The table below lists the mean nearest-neighbour distance and lattice parameter c of 11 crystals of space group P6_3/mmc that contain selenium, all calculated with rVV10 in the unnamed plane-wave code.

| crystal | mean nearest-neighbour distance (Å) | c (Å) |
|---|---|---|
| GaSe | 2.4956 | 16.1018 |
| WSe2 | 2.5735 | 13.1849 |
| MoSe2 | 2.5692 | 13.1242 |
| TaSe2 | 2.6346 | 13.0710 |
| HfSe2 | 2.7261 | 12.9980 |
| NbSe2 | 2.6392 | 12.9823 |
| ZrSe2 | 2.7446 | 12.9208 |
| TiSe2 | 2.6046 | 12.6933 |
| SiSe2 | 2.6087 | 11.6402 |
| PdSe2 | 2.6025 | 11.1581 |
| NiSe2 | 2.4478 | 11.0020 |

The largest lattice parameter c in the table belongs to GaSe (16.1018 Å). The smallest lattice parameter c belongs to NiSe2 (11.0020 Å). In this table, lattice parameter c and mean nearest-neighbour distance show no clear relation to each other. The series TiSe2 12.6933 Å, ZrSe2 12.9208 Å, HfSe2 12.9980 Å swaps a single element for the next one down the same group, and the lattice parameter c goes up each time.